## Computed Fermi velocity and density of states at the Fermi level in crystals of three elements

This table holds 6 crystals of three elements. The Fermi velocity and density of states at the Fermi level shown for each were calculated with PBE in Elk. I took crystal structures that had already been relaxed with PBEsol.

```
crystal,mean Fermi velocity (×10⁵ m/s),DOS at the Fermi level (states/eV per atom)
LiMoO2 (R-3m),7.422,0.24
AlGaC (half-Heusler),10.171,0.30
ZrVC2 (P4/mmm),4.033,0.48
V2CO (R-3m),4.223,0.51
TaWC2 (P3m1),3.685,0.59
HfNbNi2 (P4/mmm),3.440,1.05
```

No crystal in the table has a Fermi velocity above that of AlGaC (10.171 ×10⁵ m/s) or below that of HfNbNi2 (3.440 ×10⁵ m/s). As a rule, where the density of states at the Fermi level is higher, the Fermi velocity is lower. Not every pair fits. The Fermi velocity of AlGaC is higher than that of LiMoO2 (10.171 ×10⁵ m/s against 7.422 ×10⁵ m/s), although the density of states at the Fermi level of AlGaC is higher (0.30 states/eV per atom against 0.24 states/eV per atom).